## Calculated minimum direct gap, electron affinity and ionisation energy of films that contain titanium

The table below gives the minimum direct gap, electron affinity and ionisation energy of 8 films that contain titanium. All values were obtained from PBE+U calculations carried out in SIESTA 5.4.2. Structural relaxation had been performed separately, using PBEsol, before the properties were calculated.

```
crystal         crystal structure                     film  minimum direct gap (eV)  electron affinity (eV)  ionisation energy (eV)
HfTiO4(110)                  C2/m                    3.6 Å                     4.25                     3.2                   7.429
Sr2HfTiO6(100)               I4/m                    8.4 Å                     3.27                     2.6                   5.881
Sr2ZrTiO6(100)               I4/m                    8.4 Å                     3.21                     2.6                   5.806
TiO2(010)                    Pbca                    9.2 Å                     3.07                     4.7                   7.796
ZrTiO4(100)                  C2/m                    5.1 Å                     2.71                     2.9                   5.478
TiGeO4(010)                  Cmmm                    6.4 Å                     2.21                     5.5                   7.721
Ti5S2O8(001)                    –   12 Å, S at the surface                     1.24                     5.3                   6.581
Ti5Se2O8(001)                   –  12 Å, Se at the surface                     0.75                     5.3                   6.011
```

At 7.796 eV, the ionisation energy of TiO2(010) is the highest in the set. The lowest value, 5.478 eV, belongs to ZrTiO4(100). Crystals with a higher ionisation energy generally have a larger electron affinity as well. HfTiO4(110) and Ti5Se2O8(001) depart from this pattern: with 7.429 eV against 6.011 eV, HfTiO4(110) has the higher ionisation energy, yet its electron affinity of 3.2 eV is smaller than the 5.3 eV found for Ti5Se2O8(001).